# Crystals that contain zinc: calculated bulk modulus and Debye temperature

For 9 crystals that contain zinc I calculated the bulk modulus and Debye temperature with SevenNet-l3i5, using SevenNet 0.13.0. The results are in the table.

| crystal | structure | bulk modulus (GPa) | elastic Debye temperature (K) |
|---|---|---|---|
| MgZnGa4O8 | F-43m | 164.2 | 542 |
| MgZnO2 | Pmc2_1 | 120.2 | 462 |
| Mg3Zn4O7 | R3m | 125.3 | 454 |
| Hf2ZnO5 | Cmcm | 150.3 | 371 |
| Zn2CdNiO4 | Cm | 95.2 | 255 |
| Zn3CdTe2SeS | Amm2 | 50.3 | 210 |
| Zn4HgTeSe4 | Imm2 | 50.8 | 202 |
| ZnCdNiSn | P3m1 | 58.9 | 178 |
| ZnHgTeSe | P3m1 | 39.9 | 159 |

MgZnGa4O8 had the highest bulk modulus in the table (164.2 GPa), and ZnHgTeSe had the lowest bulk modulus (39.9 GPa). There was a general tendency for a higher bulk modulus to go with a higher Debye temperature.

One exception was Hf2ZnO5: its bulk modulus was higher than that of MgZnO2 (150.3 GPa against 120.2 GPa), yet its Debye temperature was lower (371 K against 462 K). I found a further exception in ZnCdNiSn compared with Zn3CdTe2SeS. The bulk modulus of ZnCdNiSn was higher (58.9 GPa vs. 50.3 GPa), but the Debye temperature of ZnCdNiSn was lower (178 K vs. 210 K). For the 5 crystals that contain oxygen, the bulk modulus averaged 131.0 GPa, compared with 50.0 GPa for the remaining ones.